**Niobium vacancies: calculated defect formation energy and outward shift of the neighbours**

The defect formation energy and outward shift of the neighbours of 10 niobium vacancies are tabulated below. I obtained them from calculations with r2SCAN, carried out in the unnamed plane-wave code.

```json
[
  {"crystal": "HfNbW2C3", "crystal structure": "R3m", "defect": "Nb vacancy, cell of 27 atoms", "defect formation energy (eV)": 4.779, "mean outward shift of neighbours (Å)": 0.05},
  {"crystal": "TaNbP2", "crystal structure": "Imm2", "defect": "Nb vacancy, cell of 31 atoms", "defect formation energy (eV)": 4.949, "mean outward shift of neighbours (Å)": 0.03},
  {"crystal": "NbSi2", "crystal structure": "P6_422", "defect": "Nb vacancy, cell of 26 atoms", "defect formation energy (eV)": 2.620, "mean outward shift of neighbours (Å)": -0.06},
  {"crystal": "Na2TaNbO6", "crystal structure": "R3", "defect": "Nb vacancy, cell of 39 atoms", "defect formation energy (eV)": 17.835, "mean outward shift of neighbours (Å)": 0.14},
  {"crystal": "Hf3NbC4", "crystal structure": "R-3m", "defect": "Nb vacancy, cell of 31 atoms", "defect formation energy (eV)": 7.532, "mean outward shift of neighbours (Å)": 0.08},
  {"crystal": "TiTaNb2C4", "crystal structure": "P2/m", "defect": "Nb vacancy (site 1 of 2), cell of 31 atoms", "defect formation energy (eV)": 5.175, "mean outward shift of neighbours (Å)": 0.04},
  {"crystal": "NbWTe4", "crystal structure": "–", "defect": "Nb vacancy, sheet, cell of 35 atoms", "defect formation energy (eV)": 3.166, "mean outward shift of neighbours (Å)": -0.26},
  {"crystal": "Ba2CaNb4PbO12", "crystal structure": "I4/mmm", "defect": "Nb vacancy, cell of 39 atoms", "defect formation energy (eV)": 0.934, "mean outward shift of neighbours (Å)": 0.14},
  {"crystal": "NbMoN2", "crystal structure": "P-6m2", "defect": "Nb vacancy, cell of 47 atoms", "defect formation energy (eV)": 0.304, "mean outward shift of neighbours (Å)": 0.08},
  {"crystal": "Ta2Nb3N5", "crystal structure": "P-6m2", "defect": "Nb vacancy (site 1 of 2), cell of 39 atoms", "defect formation energy (eV)": 3.973, "mean outward shift of neighbours (Å)": 0.07}
]
```

Within this table, the defect formation energy does not follow the outward shift of the neighbours in either direction. Defect energies are given for neutral defects, with atoms exchanged with the pure elements.